### Calculated elastic constant C11, elastic constant C12 and mean nearest-neighbour distance of crystals that contain strontium

For 10 crystals that contain strontium, the elastic constant C11, elastic constant C12 and mean nearest-neighbour distance were calculated with PET-MAD-S 1.6, using UPET, and the results are collected in the following table.

```
crystal	C11 (GPa)	C12 (GPa)	mean nearest-neighbour distance (Å)
Sr2CaMoO6 (Fm-3m)	262.71	57	2.14
Sr2AsH (P4/mmm)	80.54	27	2.71
BaSrHf2Pt4Bi4 (R3m)	125.32	58	2.80
Sr2ZnPt (R3m)	65.72	34	2.89
SrPt2 (cubic Laves)	191.29	85	2.93
SrMg2Sb2 (P-3m1)	74.33	23	2.98
NaSr2SiBr (P4mm)	53.48	6	3.00
Sr2CdPt (R3m)	63.64	48	3.00
SrIn2 (P6/mmm)	98.04	19	3.09
Sr2TlAsI2 (P-6m2)	35.66	22	3.32
```

Of the crystals listed, Sr2TlAsI2 has the largest mean nearest-neighbour distance, at 3.32 Å, and Sr2CaMoO6 the smallest mean nearest-neighbour distance, at 2.14 Å. As a rule, though with some exceptions, the crystals with a higher elastic constant C11 are those with a smaller mean nearest-neighbour distance. One departure concerns SrPt2 and Sr2AsH. With an elastic constant C11 of 191.29 GPa, SrPt2 exceeds Sr2AsH (80.54 GPa), while its mean nearest-neighbour distance, at 2.93 Å, is larger than that of Sr2AsH, at 2.71 Å.

Calculations such as these do not indicate whether all of the crystals can be made. Certain of them exist solely on paper.